Calculated with LDA in VASP, the density, lattice parameter a and Fermi velocity of 9 crystals with the bcc structure are summarized in the following table.

| crystal | density (g/cm³) | a (Å) | mean Fermi velocity (×10⁵ m/s) |
|---|---|---|---|
| Y | 4.96 | 3.9058 | 2.840 |
| Cr | 8.00 | 2.7839 | 5.592 |
| Yb | 8.69 | 4.0438 | 4.189 |
| Mn | 9.01 | 2.7257 | 3.296 |
| Cu | 9.60 | 2.8014 | 11.133 |
| Pd | 12.35 | 3.0587 | 5.100 |
| Co | 9.59 | 2.7325 | 2.918 |
| Ru | 12.46 | 2.9981 | 3.847 |
| W | 19.69 | 3.1417 | 8.405 |

Within this set, the Fermi velocity shows no evident dependence on the lattice parameter a. Cr and Cu have nearly the same lattice parameter a (2.7839 Å and 2.8014 Å) but clearly different Fermi velocities (5.592 ×10⁵ m/s and 11.133 ×10⁵ m/s). The lattice parameter a ranges from 2.7257 Å for Mn to 4.0438 Å for Yb.